### Crystals that contain scandium: volume per atom and density

For 14 crystals that contain scandium, the volume per atom and density were computed at the PET-OMAD-S level in UPET and are listed here. We did not compute the mean atomic mass. It was obtained from the chemical formula.

| crystal | structure | mean atomic mass (u) | volume per atom (Å³) | density (g/cm³) |
|---|---|---|---|---|
| Cs6Y2ScAs3Se3 | P-62m | 98.8 | 42.529 | 3.86 |
| Cs6YSc2As3Se3 | P-62m | 95.9 | 41.051 | 3.88 |
| ScZr3Ru4 | Im-3m | 90.4 | 16.554 | 9.06 |
| Sr4ScNbSe8 | C2/m | 80.0 | 27.980 | 4.75 |
| Sc2SbAs | P4/mmm | 71.6 | 22.210 | 5.36 |
| SrScSi2Sn2 | Amm2 | 71.0 | 22.664 | 5.20 |
| Sc2NiPd | Heusler | 63.8 | 16.403 | 6.45 |
| ScAgO2 | R-3m | 46.2 | 13.538 | 5.67 |
| YSc2Al2InN6 | C2 | 36.0 | 11.052 | 5.40 |
| Sc6GaInN8 | C2 | 35.4 | 11.130 | 5.28 |
| Sc3ZrN4 | Pm-3m | 35.3 | 11.263 | 5.20 |
| Sc3Al2InN6 | P-1 | 32.3 | 10.496 | 5.11 |
| ScAlO3 | R32 | 24.0 | 10.041 | 3.97 |
| ScAl2B5N8 | Cm | 16.6 | 7.867 | 3.50 |

Across the table, the density gave no clear indication of the mean atomic mass. The mean density was 4.16 g/cm³ among the 3 crystals that contain selenium and 5.47 g/cm³ among the rest. The density ranged from 3.50 g/cm³ for ScAl2B5N8 to 9.06 g/cm³ for ScZr3Ru4. A similar density did not mean a similar mean atomic mass: Sc2SbAs had 5.36 g/cm³ and 71.6 u, Sc6GaInN8 had 5.28 g/cm³ and 35.4 u. Some of these crystals exist only on paper, and calculations of this kind do not tell whether they can be made.